### Table of minimum direct gap and mean nearest-neighbour distance for crystals of space group R-3

The data cover 12 crystals of space group R-3. Their minimum direct gap and mean nearest-neighbour distance were computed in VASP 6.6.1 at the HSE06 level.

| crystal | minimum direct gap (eV) | mean nearest-neighbour distance (Å) |
|---|---|---|
| La2AlInO6 | 6.05 | 2.032 |
| VAgO3 | 2.90 | 1.855 |
| BaSnO3 | 4.90 | 2.170 |
| MgSiO3 | 8.31 | 1.808 |
| KTaO3 | 6.25 | 2.080 |
| ZnSiO3 | 6.15 | 1.812 |
| La2MgTiO6 | 5.08 | 2.047 |
| Te | 1.53 | 2.780 |
| InSbF6 | 4.70 | 2.036 |
| BaBiO3 | 2.05 | 2.250 |
| VAuO3 | 1.58 | 1.862 |
| VCuO3 | 1.80 | 1.804 |

- Among these crystals, the minimum direct gap is largest for MgSiO3 (8.31 eV). It is smallest for Te (1.53 eV).
- The mean nearest-neighbour distance varies without a clear pattern when the crystals are compared by minimum direct gap.
- Consider the series VCuO3 1.80 eV, VAgO3 2.90 eV, VAuO3 1.58 eV. One element moves down its group, but the minimum direct gap shows no steady trend.
- Among the crystals, 3 contain vanadium. Their mean minimum direct gap is 2.09 eV, against 5.00 eV for the rest.